Below are the density and lattice parameter b for 8 crystals of space group Pm that contain nitrogen. I computed every value with PET-OMAD-S+D3(BJ) in UPET. These calculations don't tell me whether all of these crystals can actually be made. Some exist only on paper.

\begin{tabular}{lrr}
\hline
crystal & density (g/cm³) & b (Å) \\
\hline
HfSiGeN4 & 6.481 & 3.128 \\
Si2GeN4 & 4.009 & 2.957 \\
Al7BN8 & 3.329 & 3.040 \\
TiSiGeN4 & 4.104 & 3.051 \\
Si3Ge2SnN8 & 4.653 & 3.036 \\
ZrSiGeN4 & 4.804 & 3.137 \\
SiGe4SnN8 & 5.296 & 3.092 \\
Si3Ge3N8 & 4.365 & 2.987 \\
\hline
\end{tabular}

The lattice parameter b and the density tend to rise together in this table, although a few rows break the pattern. Al7BN8 and Si3Ge3N8 do not fit the trend: lattice parameter b 3.040 Å against 2.987 Å, yet density 3.329 g/cm³ against 4.365 g/cm³, so the density of Al7BN8 is lower.